Work function and density of states near the Fermi level for films with (001) faces

Listed below are 9 films with (001) faces with their work function and density of states near the Fermi level. All values were calculated with r2SCAN+rVV10, using VASP. Before these calculations, each structure was relaxed using PBEsol.

```
crystal,crystal structure,film,work function (eV),DOS within 0.2 eV of the Fermi level (states/eV per atom)
V4GaS8(001),F-43m,14.3 Å,5.3,0.6
Al2Cu(001),P2/m,19.6 Å,4.4,0.3
Pt2Mo(001),Immm,8.3 Å,5.6,0.8
Re2Te3Se(001),–,"13 Å, Se at the surface",5.0,0.6
YSb(001),rock salt,18.4 Å,4.3,0.1
VNi2(001),Immm,11.3 Å,5.0,1.2
Zr2N(001),rutile,8.2 Å,3.1,0.8
Ti3Sn(001),Cmcm,7.0 Å,4.3,1.6
WGe2(001),I4/mmm,8.2 Å,4.7,0.6
```

The smallest work function is that of Zr2N(001), 3.1 eV. The largest is that of Pt2Mo(001), 5.6 eV. No clear pattern links the work function to the density of states near the Fermi level among these crystals.